The table lists the volume per atom and formation energy of 12 crystals that contain titanium, calculated with MACE-MPA-0 in MACE.

| crystal | structure | volume per atom (Å³) | formation energy (eV/atom) |
|---|---|---|---|
| Sc2Ti2O7 | C2/m | 13.52 | −3.462 |
| HfTiO4 | P2_1/c | 11.66 | −3.422 |
| Sr2HfTiO6 | Fm-3m | 13.19 | −3.404 |
| BaSrHfTiO6 | P4mm | 13.64 | −3.380 |
| TiGeO4 | Pmn2_1 | 10.22 | −2.478 |
| ScTi3C4 | Cmmm | 10.76 | −0.729 |
| TiTa2VC4 | P4/mmm | 10.41 | −0.706 |
| TiRuGe | P4/nmm | 16.10 | −0.553 |
| TiNbSi4 | Amm2 | 14.61 | −0.516 |
| Hf2TiTaSi4 | Pmm2 | 16.53 | −0.399 |
| ZrTi2MoGe4 | C2/m | 17.66 | −0.336 |
| TiNb3 | Fm-3m | 18.01 | 0.019 |

Of all entries, TiNb3 has the largest volume per atom, at 18.01 Å³, and TiGeO4 the smallest volume per atom, at 10.22 Å³. A higher formation energy mostly goes with a larger volume per atom, though not in every case. The trend does not hold for TiGeO4 and Sc2Ti2O7, among others: TiGeO4 has the higher formation energy of the two (−2.478 eV/atom against −3.462 eV/atom) but a smaller volume per atom (10.22 Å³ against 13.52 Å³). Grouping the crystals by whether they contain oxygen gives a mean volume per atom of 12.45 Å³ for the 5 that do and 14.87 Å³ for the others.